# Calculated density of states near the Fermi level and Fermi velocity of crystals that contain tungsten

Using LDA calculations run in Elk, the density of states near the Fermi level and Fermi velocity were determined for 10 crystals that contain tungsten. The results are shown below. The crystal structures used here had been relaxed beforehand with PBE. Of the quantities in the table, the mean atomic mass is the one that follows from the formula rather than from a calculation.

| crystal | structure | mean atomic mass (u) | DOS within 0.2 eV of the Fermi level (states/eV per atom) | mean Fermi velocity (×10⁵ m/s) |
|---|---|---|---|---|
| WC | wurtzite | 98 | 0.254 | 3.35 |
| WMoSiN | Pmm2 | 80 | 0.425 | 3.67 |
| RhW | P4/mmm | 143 | 0.495 | 7.32 |
| WN | WC type | 99 | 0.515 | 7.02 |
| WP | wurtzite | 107 | 0.648 | 4.48 |
| TaW | Cmmm | 182 | 0.735 | 6.53 |
| WAs2 | I4/mmm | 111 | 0.753 | 4.88 |
| ZrW2Mo | P2/m | 139 | 0.771 | 5.05 |
| NbWSiC | R3m | 79 | 0.793 | 3.91 |
| RuW | P4/mmm | 142 | 1.005 | 5.94 |

In these crystals, a higher mean atomic mass generally goes along with a higher Fermi velocity. Comparing ZrW2Mo with WN shows a departure from the tendency: ZrW2Mo has the higher mean atomic mass (139 u versus 99 u) but the lower Fermi velocity (5.05 ×10⁵ m/s versus 7.02 ×10⁵ m/s). Another such case concerns WC and NbWSiC. Of the two, WC has the higher mean atomic mass, 98 u as opposed to 79 u. Even so, its Fermi velocity is lower, with 3.35 ×10⁵ m/s for WC and 3.91 ×10⁵ m/s for NbWSiC.